Crystals of space group P3m1 that contain selenium: band gaps

With MS2 in GPAW, the band gaps were calculated for 10 crystals of space group P3m1 that contain selenium. The table collects the results. All structures were first relaxed with PBEsol, and these relaxed structures were used here. No calculation is needed for the mean atomic mass, which follows from the formula alone.

| crystal | band gap (eV) | mean atomic mass (u) |
|---|---|---|
| NaBiTeSe | 0.762 | 110 |
| Zn2SeS | 1.859 | 60 |
| MgZn2CdSe2S2 | 1.821 | 61 |
| Zn4SeS3 | 2.006 | 55 |
| Pb3TeSeS | 0.403 | 143 |
| NaLiSe2 | 0.899 | 47 |
| MgZn2CdSe4 | 1.385 | 73 |
| Cd4SeS3 | 1.117 | 78 |
| NaAsTeSe | 0.641 | 76 |
| Cd2TeSe | 0.537 | 108 |

On the whole, mean atomic mass and band gap move in opposite directions: where the mean atomic mass is higher, the band gap tends to be smaller. Not every pair follows this. MgZn2CdSe2S2 has a higher mean atomic mass than NaLiSe2, 61 u against 47 u, yet its band gap is larger: 1.821 eV against 0.899 eV. At the top end of the band gap range stands Zn4SeS3 with 2.006 eV. The bottom end is Pb3TeSeS with 0.403 eV.